Calculated longitudinal speed of sound and minimum optical phonon frequency of crystals that contain lanthanum

Below are the longitudinal speed of sound and minimum optical phonon frequency of 15 crystals that contain lanthanum, obtained from MACE-MPA-0 calculations in MACE 0.3.16.

```
crystal,structure,longitudinal speed of sound (km/s),min. optical phonon at Γ (cm⁻¹)
La2AlNiO6,C2/m,5.64,74.5
La2AlRuO6,Fm-3m,6.23,-207.2
LaGdTeO2,P3m1,4.49,90.9
NaLaSO,P4/nmm,4.80,57.5
LaAl6,P4/nbm,5.54,38.5
LaNbSn2O6,C2/m,4.73,-84.8
La3Pd3As4,I-43d,3.47,26.2
La4MnFe3Si4,P-4m2,3.72,29.1
NaLaNb2O6,P4/mmm,6.84,-104.7
La5AlO9,R3,4.60,48.0
LaLu2YO6,P-3m1,5.48,56.9
LaYAl2O6,P-3m1,6.33,98.6
LaLu2AlO6,Pmn2_1,4.99,38.1
LaScAl2O6,P-3m1,7.18,106.0
La2InCu,P4/mmm,3.19,56.6
```

No crystal in the table exceeds LaScAl2O6 in minimum optical phonon frequency, at 106.0 cm⁻¹, and none falls below La2AlRuO6, at −207.2 cm⁻¹. Across the table, the minimum optical phonon frequency varies without evident dependence on the longitudinal speed of sound. La2AlRuO6 and LaYAl2O6 have nearly the same longitudinal speed of sound, 6.23 km/s and 6.33 km/s, but clearly different values of minimum optical phonon frequency, −207.2 cm⁻¹ and 98.6 cm⁻¹.

Imaginary phonon frequencies are given in the table as negative values. Each one indicates an instability of the structure in its present form.